Calculations with PBE+D3(BJ) in the unnamed plane-wave code gave lattice parameter b and lattice parameter a for 10 crystals of space group Amm2 that contain tellurium. The results are listed below.

```
crystal,b (Å),a (Å)
NaAlTe2,3.845,3.882
SrHfTe6,4.270,4.325
KAlTe2,3.907,3.886
LaCeTe6,4.366,4.378
AlAgTe2,3.896,3.907
AlCuTe2,3.731,3.751
LiAlTe2,3.790,3.851
BaZrTe6,4.323,4.309
LaTbTe6,4.348,4.323
LaNdTe6,4.361,4.356
```

The lattice parameter a is largest for LaCeTe6 (4.378 Å) and smallest for AlCuTe2 (3.751 Å). Where the lattice parameter b is larger, the lattice parameter a is mostly larger too. Compare KAlTe2 and AlAgTe2. For KAlTe2, the lattice parameter b is 3.907 Å, for AlAgTe2 it is 3.896 Å. So the lattice parameter b of KAlTe2 is larger. But the lattice parameter a of KAlTe2, 3.886 Å, is smaller than that of AlAgTe2, 3.907 Å. Going down the group, the lattice parameter a rises steadily: LiAlTe2 3.851 Å, NaAlTe2 3.882 Å, KAlTe2 3.886 Å. Of the crystals in the table, 5 contain aluminium. Mean lattice parameter a of this group: 3.855 Å. Mean lattice parameter a of the others: 4.338 Å.